Estimated Vickers hardness and density of crystals that contain germanium

Below are 7 crystals that contain germanium. Their estimated Vickers hardness and density were calculated using PBEsol as implemented in the unnamed code.

| crystal | structure | estimated Vickers hardness (GPa) | density (g/cm³) |
|---|---|---|---|
| GeSn2C | P3m1 | 5 | 6.160 |
| Ge5SnN8 | I-4 | 13 | 5.930 |
| SiGe6Sn5 | P31m | 5 | 5.392 |
| Ge3N4 | P6_3/m | 12 | 5.246 |
| Si5Ge3 | Pmm2 | 9 | 3.548 |
| Si3Ge | P-4m2 | 9 | 3.157 |
| Si3Ge | C2/m | 9 | 3.155 |

Of these crystals, GeSn2C has the highest density, at 6.160 g/cm³, whilst Si3Ge (C2/m) has the lowest density, at 3.155 g/cm³. Across these crystals, the estimated Vickers hardness shows no clear trend with the density. Splitting the table, the 3 crystals that contain tin give a mean density of 5.827 g/cm³, the remainder 3.776 g/cm³.